# Crystals of space group Cmmm compared by formation energy and mean nearest-neighbour distance

The rows hold 9 crystals of space group Cmmm. Their formation energy and mean nearest-neighbour distance are calculated values, obtained with SevenNet-0 in SevenNet 0.13.0. Mean atomic mass comes from the formula alone, not from the calculations.

```
crystal     formation energy (eV/atom)  mean atomic mass (u)  mean nearest-neighbour distance (Å)
Mg3ZnO4                          -2.39                    25                                 2.13
Zn2SiO4                          -1.83                    32                                 1.83
Zn2GeO4                          -1.48                    38                                 1.91
Zn2SnO4                          -1.52                    45                                 1.99
HfSiO4                           -2.96                    45                                 1.85
NbInO4                           -2.16                    45                                 2.03
Ba2SrSn3O9                       -2.22                    57                                 2.25
Al4Ni3Pt                         -0.74                    60                                 2.51
Na2CeTe2F                        -1.65                    77                                 2.86
```

Where the mean nearest-neighbour distance is larger, the mean atomic mass is mostly higher too. Mg3ZnO4 and HfSiO4 go against this. Mg3ZnO4 has the larger mean nearest-neighbour distance (2.13 Å against 1.85 Å) but the lower mean atomic mass (25 u against 45 u). Going down a group gives Zn2SiO4 1.83 Å, Zn2GeO4 1.91 Å, Zn2SnO4 1.99 Å. The mean nearest-neighbour distance goes up every time.